For 10 crystals of three elements, the table gives the minimum direct gaps as we calculate them with rSCAN, using VASP 6.6.1. We relax the crystal structures with PBEsol before these calculations. The mean atomic mass does not come from the calculations: it follows from the formula.

| crystal | structure | minimum direct gap (eV) | mean atomic mass (u) |
|---|---|---|---|
| BaCO3 | Pnma | 4.95 | 39.5 |
| CsLuS2 | P6_3/mmc | 3.26 | 93.0 |
| AgAsO2 | C2 | 2.84 | 53.7 |
| NbNO | C2/m | 2.17 | 41.0 |
| MoTe2O9 | Cmmm | 1.93 | 41.3 |
| Sc4InN5 | R-3m | 1.79 | 36.5 |
| YSc6N7 | R-3m | 1.14 | 32.6 |
| BaBiO3 | C2/m | 1.09 | 78.9 |
| Si7PbC8 | R3m | 0.99 | 31.2 |
| BiSbSe3 | Cc | 0.93 | 113.5 |

BaCO3 has the largest minimum direct gap in the table, 4.95 eV, and BiSbSe3 has the smallest minimum direct gap, 0.93 eV. No clear tendency connects mean atomic mass and minimum direct gap in the table.